**Work function, surface energy and density of states near the Fermi level for films that contain carbon**

I ran PBE calculations in VASP 6.6.1 for 9 films that contain carbon, and the table gives the resulting work function, surface energy and density of states near the Fermi level.

\begin{tabular}{lrrrrr}
\hline
crystal & crystal structure & film & work function (eV) & surface energy (J/m²) & DOS within 0.2 eV of the Fermi level (states/eV per atom) \\
\hline
HfMoCN(11-20) & P3m1 & 4.5 Å & 3.82 & 2.6 & 0.76 \\
Nb2C(10-10) & CdI2 type & 10.8 Å & 3.26 & 3.0 & 0.70 \\
NbMo2CN2(11-20) & P3m1 & 4.4 Å & 4.03 & 2.7 & 0.69 \\
TiNbAlC(11-20) & P6\_3mc & 7.7 Å & 3.40 & 2.5 & 0.63 \\
HfNbAlC(10-10) & P-3m1 & 8.3 Å & 3.97 & 2.5 & 0.62 \\
TiTaAlC(11-20) & R3m & 4.6 Å & 3.80 & 2.5 & 0.60 \\
HfNbCN(11-20) & R3m & 8.0 Å & 3.44 & 2.9 & 0.43 \\
HfTaNbC3(110) & I4mm & 6.8 Å & 3.37 & 1.5 & 0.23 \\
Si2GeC(11-20) & R3m & 7.1 Å & 4.67 & 1.1 & 0.20 \\
\hline
\end{tabular}

On the whole, the surface energy follows the density of states near the Fermi level: where the density of states near the Fermi level is higher, the surface energy is usually higher too. This does not hold for TiNbAlC(11-20) and HfNbCN(11-20). Although the density of states near the Fermi level of TiNbAlC(11-20) is higher (0.63 states/eV per atom compared with 0.43 states/eV per atom), its surface energy is lower (2.5 J/m² compared with 2.9 J/m²). For the 3 crystals that contain nitrogen, the surface energy averages 2.7 J/m². The remaining crystals average 2.2 J/m².